The rows hold 15 crystals of four elements. Their densities of states near the Fermi level are calculated values, obtained with vdW-DF in SIESTA. PBEsol was used for the relaxation that preceded these calculations. The mean atomic mass is not a calculated result. It follows from the formula.

| crystal | structure | DOS within 0.2 eV of the Fermi level (states/eV per atom) | mean atomic mass (u) |
|---|---|---|---|
| CoNiWSi6 | P3m1 | 0.28 | 52 |
| Li4MgHg2Ge | R3m | 0.24 | 66 |
| CoNiIrSi6 | P3m1 | 0.24 | 53 |
| CaTiB4C4 | P4/m | 0.14 | 18 |
| Zr2Hf3Si4N | R3m | 0.43 | 84 |
| TiTaSi2Ge2 | C2 | 0.30 | 72 |
| Fe4CoNi2Pt | P4/mmm | 0.86 | 74 |
| CoNi2Cu4Pt | P4/mmm | 1.22 | 78 |
| Fe4Co2NiPd | P4mm | 0.92 | 63 |
| SrZrPd2As2 | R3m | 0.09 | 90 |
| Sc2CuGeN4 | P-6m2 | 0.41 | 35 |
| Ta2WCN2 | Amm2 | 0.08 | 98 |
| MgZnCu2O4 | Pm | 0.77 | 35 |
| LuAlNiRe | F-43m | 0.79 | 112 |
| SrZrPd2P2 | R3m | 0.14 | 76 |

CoNi2Cu4Pt has the highest density of states near the Fermi level in the table, 1.22 states/eV per atom. Ta2WCN2 has the lowest density of states near the Fermi level, 0.08 states/eV per atom. Across these rows, density of states near the Fermi level and mean atomic mass vary without a clear pattern. The mean density of states near the Fermi level is 0.72 states/eV per atom for the 6 crystals that contain nickel, and 0.29 states/eV per atom for the rest.